A table of crystals of space group I4mm that contain copper with their lattice parameter a and formation energy

The table below lists the lattice parameter a and formation energy of 8 crystals of space group I4mm that contain copper, as calculated with AM05 in SIESTA 5.4.2. The mean atomic mass is given for reference. It is determined by the formula rather than by the calculations.

| crystal | mean atomic mass (u) | a (Å) | formation energy (eV/atom) |
|---|---|---|---|
| NaLi2CuO2 | 22.07 | 3.667 | -1.3392 |
| HfCuPbO4 | 73.32 | 3.736 | -1.8511 |
| SrHfCuO4 | 56.24 | 3.772 | -2.4363 |
| BaHfCuO4 | 63.34 | 3.792 | -2.3591 |
| KLi2CuO2 | 24.75 | 3.878 | -1.2983 |
| Li2TlCuO2 | 52.30 | 3.904 | -1.1578 |
| RbLi2CuO2 | 32.48 | 4.029 | -1.2511 |
| LaAl3Cu | 56.68 | 4.243 | -0.4323 |

Of the crystals in the table, LaAl3Cu has the largest lattice parameter a, at 4.243 Å, and NaLi2CuO2 the smallest, at 3.667 Å. A general tendency may be observed here: the larger the lattice parameter a, the higher, as a rule, the formation energy. One exception is SrHfCuO4. Its lattice parameter a of 3.772 Å exceeds the 3.667 Å of NaLi2CuO2, while its formation energy, at -2.4363 eV/atom, is lower than that of NaLi2CuO2, at -1.3392 eV/atom. Averaged over the 3 crystals that contain hafnium, the lattice parameter a is 3.767 Å. For the remaining crystals the mean is 3.944 Å. The lattice parameter a increases steadily along NaLi2CuO2 3.667 Å, KLi2CuO2 3.878 Å, RbLi2CuO2 4.029 Å, where one element is replaced by the next one down its group.